## Volume per atom, bulk modulus, estimated Vickers hardness and lattice parameter c of crystals of space group I-42m

Calculations with PBE, run in VASP 6.6.1, provide the volume per atom, bulk modulus, estimated Vickers hardness and lattice parameter c of the 6 crystals of space group I-42m listed below.

| crystal | volume per atom (Å³) | bulk modulus (GPa) | estimated Vickers hardness (GPa) | c (Å) |
|---|---|---|---|---|
| Al2GaInSb4 | 31.6 | 45.22 | 4 | 12.6085 |
| In4As3P | 28.8 | 51.07 | 4 | 12.2609 |
| Al4As3P | 22.8 | 70.97 | 6 | 11.3454 |
| Si7Sn | 22.0 | 79.25 | 8 | 11.1971 |
| Si7Ge | 20.8 | 85.31 | 9 | 10.9980 |
| Si7C | 17.4 | 108.04 | 11 | 10.2866 |

As a rule, those crystals whose estimated Vickers hardness is higher have a lattice parameter c that is smaller. For the 3 crystals that contain silicon, the estimated Vickers hardness averages 9 GPa. The other crystals have a mean value of 5 GPa.